## Crystals of space group P-43m: lattice parameter a and density

We begin with a table of 18 crystals of space group P-43m and their lattice parameter a and density. The values come from calculations with CHGNet 0.3.0, carried out in the chgnet package. The mean atomic mass in the table is not a result of the calculations. It follows directly from the formula.

| crystal | a (Å) | density (g/cm³) | mean atomic mass (u) |
|---|---|---|---|
| GaIn3Bi4 | 6.7512 | 6.75 | 156.3 |
| In4Sb3As | 6.5184 | 5.39 | 112.4 |
| Cd4Se3S | 6.1449 | 5.14 | 89.8 |
| ZnCd3Se4 | 6.0864 | 5.29 | 89.8 |
| AlIn3As4 | 6.0677 | 4.99 | 83.9 |
| Hf3SnO8 | 5.1323 | 9.61 | 65.2 |
| Ge7C | 5.4485 | 5.34 | 65.1 |
| Si3Ge4Sn | 5.7532 | 4.30 | 61.7 |
| LiAg3Cl4 | 5.9315 | 3.76 | 59.0 |
| GaAl3As4 | 5.7389 | 3.96 | 56.3 |
| Si3Ge5 | 5.6536 | 4.11 | 55.9 |
| Ga4AsN3 | 4.9070 | 5.56 | 49.5 |
| ZnCu3S4 | 5.2706 | 4.36 | 48.0 |
| NaLi4Ag3S4 | 6.0619 | 3.75 | 41.9 |
| SiGe3C4 | 4.5443 | 5.20 | 36.8 |
| Ga3AlN4 | 4.5030 | 5.31 | 36.5 |
| MgCu3O4 | 4.5597 | 4.89 | 34.9 |
| Si4GeC3 | 4.6648 | 3.62 | 27.6 |

The lattice parameter a ranges from 4.5030 Å for Ga3AlN4 to 6.7512 Å for GaIn3Bi4. There is a tendency in the table for the lattice parameter a to be larger where the mean atomic mass is higher. An exception is Hf3SnO8. Its mean atomic mass (65.2 u) is higher than that of NaLi4Ag3S4 (41.9 u), while its lattice parameter a (5.1323 Å) is smaller than that of NaLi4Ag3S4 (6.0619 Å). On average, the lattice parameter a is 6.4458 Å for the 3 crystals that contain indium and 5.3600 Å for the rest.